# Overview of crystals that contain carbon with calculated volume per atom and density

The table lists the volume per atom and density of 13 crystals that contain carbon, calculated with PET-MAD-S 1.6 in UPET. The formula alone fixes the mean atomic mass, so this column is not a calculated result.

```
crystal            mean atomic mass (u)  volume per atom (Å³)  density (g/cm³)
SiSnPbC (Cm)                       91.5                21.244              7.2
ZrTa3C4 (R-3m)                     85.3                11.565             12.2
Hf3TiAl2C2 (P3m1)                  82.7                15.759              8.7
Zr4ZnGeC2 (P-6m2)                  65.9                16.716              6.5
Nb4CN3 (P-3m1)                     53.2                10.864              8.1
Zr2Nb6C3N5 (P3m1)                  52.9                11.771              7.5
ZrSi4Ge4C (Cm)                     50.6                19.694              4.3
CrMo3CN3 (Pm)                      49.2                 9.663              8.5
Ti3C2 (P6_3/mmc)                   33.5                12.385              4.5
Al2Ga2C3 (R-3m)                    32.8                11.979              4.5
Si4GeC3 (P-43m)                    27.6                12.538              3.7
CaZnC2O6 (R-3)                     22.5                10.703              3.5
CaMgC2O6 (R-3)                     18.4                10.650              2.9
```

CaMgC2O6 marks the lower end of the density values with 2.9 g/cm³, and ZrTa3C4 the upper end with 12.2 g/cm³. Where the mean atomic mass is higher, the density is mostly higher too. Zr4ZnGeC2 departs from this tendency: its mean atomic mass is higher than that of CrMo3CN3 (65.9 u against 49.2 u), yet its density is lower (6.5 g/cm³ against 8.5 g/cm³). The atoms of Zr4ZnGeC2 are heavier on average, yet Zr4ZnGeC2 is less dense than CrMo3CN3. They take up more room, 16.716 Å³ per atom against 9.663 Å³, and since density is the mean atomic mass divided by the volume per atom, this accounts for the difference.